# Results table: formation energy, effective electron mass, mean nearest-neighbour distance and minimum direct gap of crystals of three elements

The table below lists the formation energy, effective electron mass, mean nearest-neighbour distance and minimum direct gap of 9 crystals of three elements, calculated with vdW-DF-C09 in SIESTA.

| crystal | structure | formation energy (eV/atom) | electron mass (mₑ) | mean nearest-neighbour distance (Å) | minimum direct gap (eV) |
|---|---|---|---|---|---|
| LiScO2 | P6_3/mmc | −3.10 | 0.6 | 1.8707 | 3.722 |
| ScGa5N6 | Cm | −1.00 | 0.2 | 1.9675 | 2.094 |
| SnPbO3 | cubic perovskite | −1.48 | 0.2 | 2.2287 | 1.665 |
| Sr2PbO4 | I4/mmm | −2.21 | 0.4 | 2.2045 | 1.413 |
| MgSn7O8 | R3m | −1.50 | 0.9 | 2.1986 | 1.102 |
| Ge3Pb5O8 | Imm2 | −1.22 | 0.3 | 2.1706 | 0.895 |
| PSeS | C2/m | −0.10 | 0.2 | 2.2652 | 0.593 |
| CaGe4S5 | I4/mmm | −0.93 | 0.1 | 2.6925 | 0.339 |
| In4Se3S | P3m1 | −0.54 | 0.1 | 2.6434 | 0.308 |

Crystals with a larger effective electron mass mostly have a lower formation energy, though not in every case. One exception: PSeS has the larger effective electron mass (0.2 mₑ against 0.1 mₑ for CaGe4S5), yet its formation energy (−0.10 eV/atom) is higher than that of CaGe4S5 (−0.93 eV/atom). For the 5 entries that contain oxygen, the mean effective electron mass comes to 0.5 mₑ. For the rest it is 0.2 mₑ.